**Computed work function and density of states near the Fermi level across films with (100) faces**

The calculations used PBE in VASP 6.6.1 and cover 7 films with (100) faces. For each, the table gives the work function and density of states near the Fermi level. All structures were first relaxed with PBEsol, a method other than the one used here.

| crystal | crystal structure | film | work function (eV) | DOS within 0.2 eV of the Fermi level (states/eV per atom) |
|---|---|---|---|---|
| LaSbTe(100) | P4/nmm | 10.9 Å | 4.277 | 0.44 |
| CoRuSiGe(100) | – | 14 Å, Ge at the surface | 4.315 | 0.53 |
| TiIrSi2(100) | Pmn2_1 | 7.8 Å | 4.684 | 0.57 |
| Ni2SiGe(100) | Pmn2_1 | 10.1 Å | 4.710 | 0.38 |
| Rh5Ru(100) | C2/m | 17.0 Å | 4.975 | 1.21 |
| FeCoB2(100) | Pmn2_1 | 9.0 Å | 5.041 | 0.58 |
| VS2(100) | rutile | 14.2 Å | 5.741 | 0.81 |

Rh5Ru(100) shows the highest density of states near the Fermi level, 1.21 states/eV per atom. At the other end, Ni2SiGe(100) has the lowest density of states near the Fermi level, 0.38 states/eV per atom. Crystals with a larger work function tend to have a higher density of states near the Fermi level as well. A departure from this pattern appears for Ni2SiGe(100) and CoRuSiGe(100). The work function is larger for Ni2SiGe(100) (4.710 eV) than for CoRuSiGe(100) (4.315 eV), yet the density of states near the Fermi level is lower for Ni2SiGe(100) (0.38 states/eV per atom) than for CoRuSiGe(100) (0.53 states/eV per atom). For the 3 crystals that contain silicon, the mean density of states near the Fermi level is 0.49 states/eV per atom. The remaining crystals average 0.76 states/eV per atom.